The following table collects the calculated mean nearest-neighbour distance, effective electron mass and electron affinity of 12 single layers that contain sulfur. The calculations were carried out in VASP 6.6.1 at the PBE level.

```
crystal        mean nearest-neighbour distance (Å)  electron mass (mₑ)  electron affinity (eV)
ReMoS4                                       2.397                 1.3                     4.3
TiSn2S6                                      2.516                 0.8                     5.8
Hf2Sn2TeSe4S3                                2.590                 0.7                     5.7
ZrHfTiS6                                     2.480                 0.5                     5.5
PtSnSe2S2                                    2.488                 0.5                     4.7
Zr3Se5S                                      2.655                 0.4                     5.1
ZrSn3S8                                      2.583                 0.4                     5.9
Zr2Se3S                                      2.650                 0.4                     5.2
Hf2Se3S                                      2.615                 0.3                     5.0
Ge6Sn2Se5S3                                  2.531                 0.2                     3.7
BiSbSeS2                                     2.774                 0.1                     5.2
Bi3Sb3Se5S4                                  2.756                 0.1                     5.1
```

With respect to the electron affinity, the extremes are ZrSn3S8 at 5.9 eV and Ge6Sn2Se5S3 at 3.7 eV. The electron affinity gives no reliable indication of the effective electron mass in this set.